Results: elastic constant C12 and Debye temperature of crystals that contain indium

This section reports the elastic constant C12 and Debye temperature of 17 crystals that contain indium. The values were calculated with MACE 0.3.16, using MACE-MPA-0. The mean atomic mass listed for each crystal is fixed by its formula rather than computed.

| crystal | structure | mean atomic mass (u) | C12 (GPa) | elastic Debye temperature (K) |
|---|---|---|---|---|
| In2CdS4 | I-4 | 67.18 | 24 | 224 |
| LaIn2Sn | P4/mmm | 121.81 | 39 | 215 |
| ScIn3 | Cu3Au type | 97.35 | 43 | 222 |
| InCuSn2 | P-6m2 | 103.95 | 45 | 150 |
| In6As5N | P3m1 | 89.79 | 49 | 208 |
| ScInN2 | P4/nmm | 46.95 | 65 | 575 |
| In2S3 | R-3c | 65.16 | 72 | 257 |
| GaIn3S6 | R3 | 60.65 | 74 | 257 |
| In2Ni3Ag | P-6m2 | 85.60 | 79 | 287 |
| Nb3In | Pm-3n | 98.38 | 82 | 311 |
| In4Ni3Pt | R3 | 103.80 | 85 | 211 |
| AlInCoRu | P4mm | 75.45 | 96 | 391 |
| LiMg6InO8 | P4/mmm | 24.72 | 101 | 750 |
| TiIn3O6 | R3 | 48.83 | 123 | 407 |
| ScInO3 | R32 | 41.55 | 134 | 507 |
| LuGaIn2O6 | P-6m2 | 57.03 | 154 | 395 |
| V3InN4 | Pm-3m | 40.46 | 177 | 479 |

The mean atomic masses roughly run against the Debye temperatures, with the lower mean atomic masses found mostly among the crystals of higher Debye temperature. A counterexample is Nb3In, whose Debye temperature (311 K) is higher than that of In2CdS4 (224 K) but whose mean atomic mass (98.38 u) is higher than the value for In2CdS4 (67.18 u). AlInCoRu and GaIn3S6 likewise depart from the tendency. The Debye temperature of AlInCoRu is higher (391 K versus 257 K), but its mean atomic mass of 75.45 u is higher than the 60.65 u obtained for GaIn3S6. The lowest Debye temperature was calculated for InCuSn2, 150 K, whereas LiMg6InO8 reaches the highest Debye temperature in the set, 750 K.